Calculated values of formation energy and volume per atom are reported here for 11 crystals that contain germanium. They were obtained with VASP 6.6.1 at the PBE level. The mean atomic mass is fixed by the chemical formula and is therefore not a result of the calculations. The densities reported here may be slightly low, as PBE usually yields volumes a little larger than measured.

```
crystal,formation energy (eV/atom),mean atomic mass (u),volume per atom (Å³)
RbAlGeO4 (P6_3),-2.27,35.6,16.6
La10Si3Ge3 (P-62m),-0.63,105.7,30.2
Pd2SiGe (Pmn2_1),-0.49,78.4,15.8
ScInGeTe4 (Cccm),-0.45,106.1,30.7
Zr6Mn8Ni8Ge7 (Fm-3m),-0.43,67.8,13.9
Si5Ge7 (Cm),0.02,54.1,22.2
Si2Ge (P3m1),0.03,42.9,21.5
GePbS4 (Cmmm),0.13,68.0,23.9
Si2Ge3Sn3 (Cm),0.15,78.8,27.4
Ge3Sn4C (Pm),0.40,88.1,26.5
Si5Ge2PbC4 (Pmm2),0.43,45.1,14.9
```

Crystals with a higher mean atomic mass generally also have a larger volume per atom, although the trend is not without exceptions. The trend does not hold for Pd2SiGe and Si5Ge7. The mean atomic mass is higher for Pd2SiGe (78.4 u) than for Si5Ge7 (54.1 u), but the volume per atom of Pd2SiGe, 15.8 Å³, is smaller than the 22.2 Å³ of Si5Ge7. A similar mean atomic mass does not imply a similar volume per atom: Pd2SiGe and Si2Ge3Sn3 have a mean atomic mass of 78.4 u and 78.8 u respectively, whereas their volumes per atom are 15.8 Å³ and 27.4 Å³. Across the table, the volume per atom is largest for ScInGeTe4 (30.7 Å³) and smallest for Zr6Mn8Ni8Ge7 (13.9 Å³).